### Calculated mean nearest-neighbour distance and formation energy of crystals that contain cadmium

The table covers 8 crystals that contain cadmium. Each row gives the mean nearest-neighbour distance and formation energy as calculated with SevenNet-l3i5 in SevenNet.

| crystal | structure | mean nearest-neighbour distance (Å) | formation energy (eV/atom) |
|---|---|---|---|
| CdPbO3 | R32 | 2.234 | −0.95 |
| MgCd3Sn2O8 | Pm | 2.142 | −1.53 |
| ZnCdCu2O4 | Pm | 2.005 | −0.75 |
| Cd6Sb3As | R-3m | 2.857 | 0.03 |
| Cd3HgS4 | Cm | 2.575 | −0.52 |
| InCd2N | R-3m | 2.576 | 0.39 |
| CdHg2Te2Se | I-4m2 | 2.809 | −0.28 |
| Zn3Cd2Te3Se2 | Cm | 2.598 | −0.54 |

There is a tendency for the formation energy to be higher where the mean nearest-neighbour distance is larger. Compare CdHg2Te2Se with InCd2N: at 2.809 Å against 2.576 Å, the mean nearest-neighbour distance of CdHg2Te2Se is larger, while its formation energy of −0.28 eV/atom is lower than the 0.39 eV/atom of InCd2N. Of all entries, InCd2N has the highest formation energy (0.39 eV/atom), while the formation energy of MgCd3Sn2O8 is lowest (−1.53 eV/atom). Cd3HgS4 and InCd2N have nearly the same mean nearest-neighbour distance (2.575 Å and 2.576 Å), but clearly different formation energies: −0.52 eV/atom and 0.39 eV/atom.